### Formation energy and volume per atom across a set of crystals of space group I-4m2

For 7 crystals of space group I-4m2, we calculated the formation energy and volume per atom with LDA, running Quantum ESPRESSO 7.5. Here is what came out.

```
crystal	formation energy (eV/atom)	volume per atom (Å³)
CaMoS2Cl	-1.2303	22.66
CaMoSe2Cl	-0.9407	25.00
ZrNiRuSi2	-0.8400	13.97
CaMoTe2Cl	-0.6327	27.17
Al2InAsN2	-0.5498	15.21
GaIn2As2P	-0.2281	24.63
In2BAs2P	0.1033	21.29
```

We see no clear relation between the formation energy and the volume per atom in this table.